**A table of films with (100) faces with their work function and density of states near the Fermi level**

Each row is one of 9 films with (100) faces. The work function and density of states near the Fermi level come from calculations with r2SCAN+SOC. The program was the unnamed code. Before these calculations, each crystal structure had been relaxed with r2SCAN.

| crystal | crystal structure | film | work function (eV) | DOS within 0.2 eV of the Fermi level (states/eV per atom) |
|---|---|---|---|---|
| WMo(100) | C2/m | 4.4 Å | 4.53 | 0.96 |
| Al4CuRu(100) | I422 | 5.9 Å | 4.12 | 0.60 |
| Ag2Mo3(100) | C2/m | 13.6 Å | 4.01 | 0.64 |
| Ta8Pt(100) | I4/mmm | 19.2 Å | 3.95 | 0.84 |
| Rh2Ru5(100) | C2/m | 4.4 Å | 4.69 | 1.48 |
| BaPt4Si4(100) | I4/m | 16.9 Å | 4.23 | 0.30 |
| Nb2Mo3(100) | C2/m | 6.5 Å | 4.00 | 1.12 |
| VWN2(100) | Imm2 | 8.4 Å | 4.58 | 0.37 |
| BaSi(100) | Cmcm | 7.4 Å | 3.14 | 0.75 |

Rh2Ru5(100) has the highest density of states near the Fermi level in the table, at 1.48 states/eV per atom. BaPt4Si4(100) has the lowest density of states near the Fermi level, at 0.30 states/eV per atom. The density of states near the Fermi level says little about the work function here. The two do not follow each other in any clear way.